**Calculated minimum direct gap, mean nearest-neighbour distance, ionisation energy and surface energy for films that contain nitrogen**

The table lists the minimum direct gap, mean nearest-neighbour distance, ionisation energy and surface energy of 16 films that contain nitrogen, calculated with PBE in the unnamed code.

```
crystal,crystal structure,film,minimum direct gap (eV),mean nearest-neighbour distance (Å),ionisation energy (eV),surface energy (J/m²)
ZnSiN2(11-20),P3m1,13.8 Å,0.9,1.7775,4.953,0.8
In5AsN4(100),Imm2,7.3 Å,0.6,2.1856,4.994,0.8
La4Se3N2(100),Pnnm,10.8 Å,1.0,2.5854,4.307,0.8
AlBPN(11-20),P3m1,9.5 Å,1.6,1.7223,5.047,1.2
Al3AsN2(100),Imm2,6.6 Å,2.0,1.9466,5.304,0.9
Al2BN3(100),Cmc2_1,13.4 Å,2.9,1.6946,4.915,2.6
AlGaPN(11-20),R3m,8.7 Å,0.4,1.9540,4.646,0.3
In4As2PN(010),Cm,6.2 Å,0.8,2.3814,5.029,0.5
Al2PN(11-20),P3m1,5.2 Å,1.6,1.9737,5.383,0.7
AlIn4Sb3N2(11-20),R3m,4.1 Å,1.1,2.3432,4.970,0.1
ScAl3Ga2N6(010),C2/m,13.4 Å,0.4,2.0087,4.898,2.6
MgGeN2(11-20),P3m1,9.7 Å,0.8,1.8699,4.845,1.0
ScAlGaN3(010),C2/c,13.9 Å,1.7,2.0575,4.147,1.7
InN(10-10),wurtzite,12.4 Å,0.2,2.1330,5.134,1.2
YGaIn2N4(010),Cm,5.4 Å,0.5,2.0300,4.447,1.2
Sc3Al2N5(010),Immm,4.4 Å,1.2,2.0904,3.774,1.0
```

The ionisation energy ranges from 3.774 eV for Sc3Al2N5(010) to 5.383 eV for Al2PN(11-20). Sorted by surface energy, the crystals show no systematic order in ionisation energy. Of the crystals in the table, 3 contain scandium. Their mean ionisation energy is 4.273 eV, against 4.921 eV for the remaining crystals.